For 11 crystals of space group Ama2 that contain tellurium, the lattice parameter b, lattice parameter c and mean nearest-neighbour distance were calculated with PBEsol in VASP 6.6.1. The results are listed in the table below.

```
crystal       b (Å)  c (Å)  mean nearest-neighbour distance (Å)
GaAgTe2      8.8270  12.33                                 2.64
CdCu2SnTe4   8.7620  12.34                                 2.62
ZnCuAgSnTe4  8.7475  12.28                                 2.60
Al2CuAgTe4   8.6328  12.24                                 2.58
Cu2HgGeTe4   8.6316  12.13                                 2.57
GaInHgTe4    8.6313  12.38                                 2.70
CdCu2GeTe4   8.6222  12.15                                 2.60
Cu2HgSiTe4   8.5568  12.08                                 2.58
CdCu2SiTe4   8.5535  12.06                                 2.58
AlCuTe2      8.4746  11.97                                 2.55
CaCu2GeTe4   8.2368   9.84                                 2.62
```

There is a general tendency for the lattice parameter c to be larger where the lattice parameter b is larger. The tendency does not hold for ZnCuAgSnTe4 and GaInHgTe4. The lattice parameter b of ZnCuAgSnTe4, 8.7475 Å, is larger than that of GaInHgTe4, 8.6313 Å, but its lattice parameter c, 12.28 Å, is smaller than the 12.38 Å of GaInHgTe4. The lattice parameter c increases at each step of the series CdCu2SiTe4 12.06 Å, CdCu2GeTe4 12.15 Å, CdCu2SnTe4 12.34 Å, in which only one element changes, moving down a group of the periodic table. Among the 3 crystals that contain germanium, the lattice parameter c averages 11.37 Å, and among the others it averages 12.21 Å. The lattice parameter c is largest for GaInHgTe4 (12.38 Å) and smallest for CaCu2GeTe4 (9.84 Å).